A worked example: mean nearest-neighbour distance and density in crystals of space group I-43d

We calculated the mean nearest-neighbour distance and density of 11 crystals of space group I-43d with PET-OMAD-S, running the calculations in UPET. The table gathers the results. The mean atomic mass in the table is not a result of the calculations. It follows directly from the chemical formula.

```
crystal	mean nearest-neighbour distance (Å)	density (g/cm³)	mean atomic mass (u)
Zr3N4	2.064	5.23	47
Sr4Bi3	3.366	6.43	140
Ga	2.791	6.54	70
Sn3N4	2.057	6.66	59
La4Sb3	3.229	6.92	132
In	3.160	7.42	115
Cu3As	2.400	8.20	66
La4Bi3	3.294	8.45	169
Zr3Ni3Sb4	2.591	8.49	94
Hf3N4	2.041	9.34	84
La3Pt3Bi4	2.916	11.81	184
```

For mean nearest-neighbour distance, the table runs from 2.041 Å for Hf3N4 up to 3.366 Å for Sr4Bi3. In this table, mean atomic mass and mean nearest-neighbour distance tend to move in the same direction, with a higher mean atomic mass in most cases pairing with a larger mean nearest-neighbour distance.

Hf3N4 and Zr3N4 run against this tendency. Hf3N4 has the higher mean atomic mass of the two (84 u and 47 u), while its mean nearest-neighbour distance is smaller (2.041 Å and 2.064 Å). We can also point to La3Pt3Bi4 and Sr4Bi3 as an exception. The values of mean atomic mass are 184 u and 140 u, so La3Pt3Bi4 has the higher mean atomic mass. Its mean nearest-neighbour distance, though, is smaller than that of Sr4Bi3, with 2.916 Å against 3.366 Å.